### Calculated density and minimum direct gap for a set of crystals that contain carbon

This table gives calculated values of the density and minimum direct gap for 10 crystals that contain carbon. The calculations used r2SCAN+rVV10 and were carried out in VASP 6.6.1.

```
crystal           density (g/cm³)  minimum direct gap (eV)
SiC7 (P-43m)                3.404                     3.18
Se2C (Pna2_1)               3.212                     2.49
Se2C (Pnma)                 3.276                     2.38
Ti2CO2 (I-4m2)              3.736                     1.16
CS2 (rutile)                1.613                     3.11
H2C9S2I2N2 (P-1)            2.847                     1.56
CuH4C5SN3 (P2_1)            2.155                     1.47
Sn2CO2 (I-4m2)              6.592                     0.57
Cs2PtC2 (P-3m1)             5.626                     1.39
ZnH6C2 (P2_1/c)             1.947                     4.83
```

In general, the minimum direct gap tends to be smaller where the density is higher. One deviation concerns SiC7 and CuH4C5SN3. The density is higher for SiC7, at 3.404 g/cm³ against 2.155 g/cm³, but the minimum direct gap of SiC7, 3.18 eV, is larger than that of CuH4C5SN3, 1.47 eV. A comparison of averages gives a mean density of 2.205 g/cm³ for the 3 crystals that contain sulfur, against 3.970 g/cm³ for all other entries.